Here, 13 crystals that contain chlorine are listed with their band gap, formation energy and volume per atom. Each value was computed with PBE+D4 in VASP.

```
crystal              band gap (eV)  formation energy (eV/atom)  volume per atom (Å³)
Ca2BrCl3 (P3m1)                5.0                       -2.51                 28.72
Na6S2ClO8F (Fm-3m)             4.9                       -2.01                 14.30
Mg2BrCl3 (P3m1)                4.6                       -1.97                 23.45
Na6Se2ClO8F (Fm-3m)            3.8                       -1.62                 15.74
Na6Te2ClO8F (Fm-3m)            2.8                       -1.62                 17.44
BiClO (P4/nmm)                 2.6                       -1.43                 18.61
KAgCl2 (P-3m1)                 2.6                       -1.20                 25.50
Cd2BrCl3 (P3m1)                2.9                       -1.17                 26.12
Zn2BrCl3 (P3m1)                3.2                       -1.16                 22.36
CuCl2 (R-3m)                   0.0                       -0.52                 19.69
Ag3Br2Cl (P-3m1)               0.7                       -0.47                 22.67
CuCl2 (P4/mmm)                 0.0                       -0.33                 25.03
CuCl2 (fluorite)               0.0                       -0.13                 18.88
```

In most cases, a higher formation energy goes with a smaller band gap. One exception can be seen when Zn2BrCl3 is compared with BiClO. Zn2BrCl3 has the higher formation energy, -1.16 eV/atom against -1.43 eV/atom. But its band gap is larger, 3.2 eV against 2.6 eV.

The series Na6S2ClO8F 4.9 eV, Na6Se2ClO8F 3.8 eV, Na6Te2ClO8F 2.8 eV follows one group of the periodic table downward. The band gap becomes smaller at every step. The 3 crystals that contain copper have a mean band gap of 0.0 eV. The other crystals have a mean band gap of 3.3 eV.